# Calculated elastic constant C11, band gap and longitudinal speed of sound of crystals that contain aluminium

PBEsol calculations in GPAW 26.7.0 gave the elastic constant C11, band gap and longitudinal speed of sound listed here for 10 crystals that contain aluminium. The mean atomic mass follows directly from the formula.

```
crystal     structure  C11 (GPa)  mean atomic mass (u)  band gap (eV)  longitudinal speed of sound (km/s)
LaAlHg2       Heusler         84                   142          0.000                               2.843
AlAgHg2Te4      I-42m         60                   131          0.189                               3.146
Al2InSbP2       I-4m2        122                    59          0.906                               5.383
AlAs             Pa-3        125                    51          0.342                               5.641
AlCu2Ru         P-3m1        288                    64          0.000                               5.777
Ti2AlRu        P4/mmm        224                    56          0.000                               6.116
Al3As2N         I-4m2        179                    41          0.230                               6.412
TiAlNi2       Heusler        235                    48          0.000                               6.572
NbAlCo2        P4/mmm        335                    59          0.000                               6.603
LuScAl2O6       P-3m1        304                    37          3.795                               7.640
```

Broadly, longitudinal speed of sound and elastic constant C11 rise together, so a higher longitudinal speed of sound usually means a higher elastic constant C11. Compare Al3As2N and AlCu2Ru: the longitudinal speed of sound is 6.412 km/s against 5.777 km/s, so higher for Al3As2N, but the elastic constant C11 of Al3As2N, 179 GPa, is lower than the 288 GPa of AlCu2Ru. Of all entries, LuScAl2O6 has the highest longitudinal speed of sound, at 7.640 km/s, while LaAlHg2 has the lowest, at 2.843 km/s.